For 12 crystals of three elements, the formation energies were calculated with LDA, using Quantum ESPRESSO, and are listed in the table. The column for mean atomic mass needs no calculation, since the formula determines it.

| crystal | structure | mean atomic mass (u) | formation energy (eV/atom) |
|---|---|---|---|
| Zr5Hf3N8 | P-6m2 | 69.0 | -2.1519 |
| Zr4CN3 | Pm-3m | 52.4 | -1.9109 |
| Zn2CdO3 | P3m1 | 48.5 | -1.4675 |
| Mg3ZnS4 | P4/mmm | 33.3 | -1.3482 |
| Ta2WN3 | P-6 | 98.0 | -1.1460 |
| Nb2CN | P4/mmm | 53.0 | -1.0333 |
| AgBiO2 | R-3m | 87.2 | -0.8782 |
| LiBS2 | P3m1 | 20.5 | -0.6673 |
| Al4CuPt | I422 | 61.1 | -0.4748 |
| CoSiGe | half-Heusler | 53.2 | -0.3683 |
| Mn9Fe2Pt | P4/mmm | 66.8 | -0.0435 |
| MoSiC2 | P3m1 | 37.0 | 0.1776 |

There is no clear connection between the mean atomic mass and the formation energy of these crystals.